The table below lists Poisson's ratio, Young's modulus and volume per atom for 11 crystals of space group P2/m. These are calculated values, obtained with SevenNet-0 using SevenNet.

```
crystal	Poisson's ratio	Young's modulus (GPa)	volume per atom (Å³)
Sn4TeSeS2	0.315	48.21	27.559
Cu3Ag3Au2Sn4	0.435	24.04	19.267
Mn2ZnCoF8	0.359	73.48	13.015
ZrHf3O8	0.297	233.29	12.873
FeNi2Pt	0.353	152.88	12.431
ScInO3	0.383	91.63	12.259
Fe2Ni4CuPt	0.344	190.35	11.826
MgPbB4C4	0.348	128.74	11.596
FeNi2Cu	0.347	161.13	11.223
Co3Ni4Cu	0.347	172.89	11.015
HfTiTa2N4	0.371	234.34	10.707
```

The Young's modulus is highest for HfTiTa2N4, with 234.34 GPa, and lowest for Cu3Ag3Au2Sn4, with 24.04 GPa. On the whole, the volume per atom goes down as the Young's modulus goes up: where the Young's modulus is higher, the volume per atom is usually smaller. ZrHf3O8 goes against this. Its Young's modulus is higher than that of MgPbB4C4 (233.29 GPa against 128.74 GPa), yet its volume per atom is larger (12.873 Å³ against 11.596 Å³).